This table covers 11 crystals that contain selenium. Its columns hold the band gaps, which we obtain from LDA calculations in Elk. The calculations start from crystal structures that r2SCAN has already relaxed. The column of mean atomic mass needs no calculation. We read it off the formula.

| crystal | band gap (eV) | mean atomic mass (u) |
|---|---|---|
| MgSe (rock salt) | 1.64 | 52 |
| CaSe (rock salt) | 1.90 | 60 |
| AlAgSe2 (I-42d) | 1.00 | 73 |
| SrSe (rock salt) | 2.07 | 83 |
| ZnCdSe2 (P-4m2) | 0.52 | 84 |
| TaCu3Se4 (P-43m) | 1.55 | 86 |
| Cs2MnSe2 (Ibam) | 0.94 | 96 |
| SnSe (P4_2/mmc) | 0.00 | 99 |
| ZnPtTeSe (P4/mmm) | 0.00 | 117 |
| PbSe (rock salt) | 0.27 | 143 |
| Tl3BiSe3 (R3m) | 0.93 | 151 |

We follow one element down its group in MgSe 1.64 eV, CaSe 1.90 eV, SrSe 2.07 eV. The band gap rises at every step. Crystals with a higher mean atomic mass mostly have a smaller band gap.

Tl3BiSe3 and SnSe break the tendency. The mean atomic mass is higher for Tl3BiSe3 (151 u, against 99 u), while the band gap is larger for Tl3BiSe3 (0.93 eV, against 0.00 eV). For SrSe and ZnCdSe2, the mean atomic mass is almost equal at 83 u and 84 u, whereas the band gap comes to 2.07 eV and 0.52 eV.

We expect the band gaps from LDA to come out smaller than measured band gaps.